The table lists the distance to the site's neighbours and change in volume per atom of 9 point defects in crystals that contain silicon. All values were calculated with LDA in SIESTA.

\begin{tabular}{lrrrr}
\hline
crystal & crystal structure & defect & mean distance to neighbours (Å) & change in volume (\%) \\
\hline
Si4Sn & C2/m & 25\% Bi & 2.68 & 0.7 \\
Si3Ge5 & P3m1 & 8.33\% Sb & 2.63 & 2.4 \\
SiSn & R-3m & 25\% Al & 2.59 & -5.4 \\
NiSi2 & fluorite & Pt-doped, cell of 24 atoms & 2.44 & 3.1 \\
CaSi2 & R-3m & 6.25\% Al & 2.38 & 1.2 \\
Si & diamond & 6.25\% P & 2.35 & -1.4 \\
SiP2 & Pa-3 & C-doped, cell of 24 atoms & 2.00 & -3.2 \\
SiO2 & rutile & 25\% N & 1.80 & 3.6 \\
ZnSiN2 & R3m & 25\% B & 1.46 & -5.5 \\
\hline
\end{tabular}

Si4Sn with 25% Bi has the largest distance to the site's neighbours in the table, at 2.68 Å. ZnSiN2 with 25% B has the smallest distance to the site's neighbours, at 1.46 Å. In this table, the change in volume per atom and the distance to the site's neighbours do not seem to be related. The change in volume per atom of SiSn with 25% Al (-5.4 %) is close to that of ZnSiN2 with 25% B (-5.5 %). The distance to the site's neighbours is not close, though. It is 2.59 Å for SiSn with 25% Al and 1.46 Å for ZnSiN2 with 25% B.